### Electron–phonon coupling constant, mean nearest-neighbour distance and formation energy of crystals that contain tungsten

The table lists the electron–phonon coupling constant, mean nearest-neighbour distance and formation energy of 8 crystals that contain tungsten, all calculated with PBEsol in the unnamed plane-wave code.

| crystal | structure | electron–phonon coupling λ | mean nearest-neighbour distance (Å) | formation energy (eV/atom) |
|---|---|---|---|---|
| WP | WC type | 0.300 | 2.4464 | -0.50 |
| W5Mo3 | P4/mmm | 0.305 | 2.7221 | -0.01 |
| NbW | Cmme | 0.327 | 2.7334 | -0.04 |
| W2Mo | I4/mmm | 0.329 | 2.7235 | -0.01 |
| WMo3 | Immm | 0.381 | 2.7155 | -0.01 |
| Ti3WC4 | I4/mmm | 0.496 | 2.1425 | -0.78 |
| TiAlIrW | F-43m | 0.640 | 2.6632 | -0.35 |
| Nb7W | I4/mmm | 0.964 | 2.8087 | -0.02 |

Knowing the mean nearest-neighbour distance of a crystal here tells little about its electron–phonon coupling constant. The 3 crystals that contain molybdenum have a mean electron–phonon coupling constant of 0.338, the others one of 0.545.